### Crystals that contain ruthenium, formation energy, density and volume per atom

The table lists the formation energy, density and volume per atom of 16 crystals that contain ruthenium, calculated with AM05 in VASP. The column of mean atomic mass is derived from the formula and is not a result of the calculations.

| crystal | structure | formation energy (eV/atom) | density (g/cm³) | mean atomic mass (u) | volume per atom (Å³) |
|---|---|---|---|---|---|
| RuP2 | Pnnm | −0.69 | 6.4 | 54.34 | 14.2 |
| TiRu2Mo | P4/mmm | −0.26 | 10.1 | 86.49 | 14.2 |
| RuOs3GeSn3 | P1 | 0.21 | 13.9 | 137.56 | 16.4 |
| FeRu | CsCl type | 0.23 | 10.6 | 78.46 | 12.3 |
| TiIrRuGe | P4mm | −0.51 | 12.2 | 103.45 | 14.1 |
| Al6Co2RhRu3 | Cmmm | −0.69 | 7.5 | 57.16 | 12.6 |
| AlRu | CsCl type | −0.62 | 8.1 | 64.03 | 13.2 |
| AlCuRu2 | I-4m2 | −0.07 | 9.4 | 73.17 | 13.0 |
| AlNiRuMo | P4mm | −0.30 | 9.0 | 70.67 | 13.0 |
| VIrRuGe | P4mm | −0.27 | 12.8 | 104.22 | 13.5 |
| NiRuSi4 | P4/mmm | −0.45 | 5.5 | 45.35 | 13.8 |
| RuSb2 | Pnnm | −0.26 | 9.1 | 114.86 | 20.9 |
| Al4Ni3Cu2Ru | P3m1 | −0.28 | 6.3 | 51.22 | 13.4 |
| Al3GaRu2 | C2 | −0.62 | 7.1 | 58.80 | 13.7 |
| TiTaRu2 | P4/mmm | −0.52 | 12.2 | 107.74 | 14.7 |
| Al3Ni2Ru | P4/mmm | −0.68 | 6.8 | 49.90 | 12.3 |

In the table, RuOs3GeSn3 has the highest density, at 13.9 g/cm³, and NiRuSi4 has the lowest density, at 5.5 g/cm³. In most cases, a crystal whose density is higher also has a higher mean atomic mass.

FeRu and RuSb2 run against this tendency. FeRu has the higher density, 10.6 g/cm³ against 9.1 g/cm³, but its mean atomic mass, 78.46 u, is lower than the 114.86 u of RuSb2. Density equals mean atomic mass over volume per atom. For RuSb2 the mean atomic mass is larger than for FeRu, but the volume per atom is also larger, 20.9 Å³ against 12.3 Å³, and by a greater factor. Hence RuSb2 is the less dense crystal. For AlNiRuMo, the density is 9.0 g/cm³ and the mean atomic mass is 70.67 u. For RuSb2, these are 9.1 g/cm³ and 114.86 u. The density is nearly the same, the mean atomic mass clearly is not. For the 3 crystals that contain germanium, the density averages 13.0 g/cm³, compared with 8.3 g/cm³ for all others.